Maximum zone-centre phonon frequency without LO shift, mean nearest-neighbour distance and minimum optical phonon frequency for a set of crystals that contain lithium

The following values of maximum zone-centre phonon frequency without LO shift, mean nearest-neighbour distance and minimum optical phonon frequency were computed for 10 crystals that contain lithium. All calculations were performed with PBE in SIESTA.

```json
[
  {"crystal": "Ca4Li2ZnCd", "structure": "R-3m", "max. phonon at Γ, no LO shift (cm⁻¹)": 267, "mean nearest-neighbour distance (Å)": 3.25, "min. optical phonon at Γ (cm⁻¹)": 63},
  {"crystal": "Li2CdPb", "structure": "Heusler", "max. phonon at Γ, no LO shift (cm⁻¹)": 291, "mean nearest-neighbour distance (Å)": 2.96, "min. optical phonon at Γ (cm⁻¹)": 71},
  {"crystal": "LiAg3Cl4", "structure": "C2/m", "max. phonon at Γ, no LO shift (cm⁻¹)": 239, "mean nearest-neighbour distance (Å)": 2.71, "min. optical phonon at Γ (cm⁻¹)": 39},
  {"crystal": "Li3P", "structure": "P6_3/mmc", "max. phonon at Γ, no LO shift (cm⁻¹)": 486, "mean nearest-neighbour distance (Å)": 2.50, "min. optical phonon at Γ (cm⁻¹)": 131},
  {"crystal": "LiInO2", "structure": "I4_1/amd", "max. phonon at Γ, no LO shift (cm⁻¹)": 525, "mean nearest-neighbour distance (Å)": 2.21, "min. optical phonon at Γ (cm⁻¹)": 136},
  {"crystal": "Li6CS", "structure": "P-6m2", "max. phonon at Γ, no LO shift (cm⁻¹)": 531, "mean nearest-neighbour distance (Å)": 2.19, "min. optical phonon at Γ (cm⁻¹)": 89},
  {"crystal": "LiRuN", "structure": "P6_3mc", "max. phonon at Γ, no LO shift (cm⁻¹)": 638, "mean nearest-neighbour distance (Å)": 2.08, "min. optical phonon at Γ (cm⁻¹)": 49},
  {"crystal": "Li2TaSbO6", "structure": "R-3", "max. phonon at Γ, no LO shift (cm⁻¹)": 801, "mean nearest-neighbour distance (Å)": 1.98, "min. optical phonon at Γ (cm⁻¹)": -93},
  {"crystal": "Li8HfO6", "structure": "R-3", "max. phonon at Γ, no LO shift (cm⁻¹)": 662, "mean nearest-neighbour distance (Å)": 1.96, "min. optical phonon at Γ (cm⁻¹)": 183},
  {"crystal": "LiNbO3", "structure": "P4mm", "max. phonon at Γ, no LO shift (cm⁻¹)": 765, "mean nearest-neighbour distance (Å)": 1.95, "min. optical phonon at Γ (cm⁻¹)": 148}
]
```

The mean nearest-neighbour distance and the maximum zone-centre phonon frequency without LO shift are seen to move in opposite directions in most cases, so that crystals with a larger mean nearest-neighbour distance tend to show a lower maximum zone-centre phonon frequency without LO shift. The trend does not hold for Ca4Li2ZnCd and LiAg3Cl4: although Ca4Li2ZnCd has the larger mean nearest-neighbour distance of the two (3.25 Å against 2.71 Å), its maximum zone-centre phonon frequency without LO shift of 267 cm⁻¹ is higher than the 239 cm⁻¹ of LiAg3Cl4. The mean nearest-neighbour distance ranges from 1.95 Å for LiNbO3 to 3.25 Å for Ca4Li2ZnCd. In the table, imaginary phonon frequencies are written as negative numbers. A negative entry therefore indicates that the structure is not stable in this form.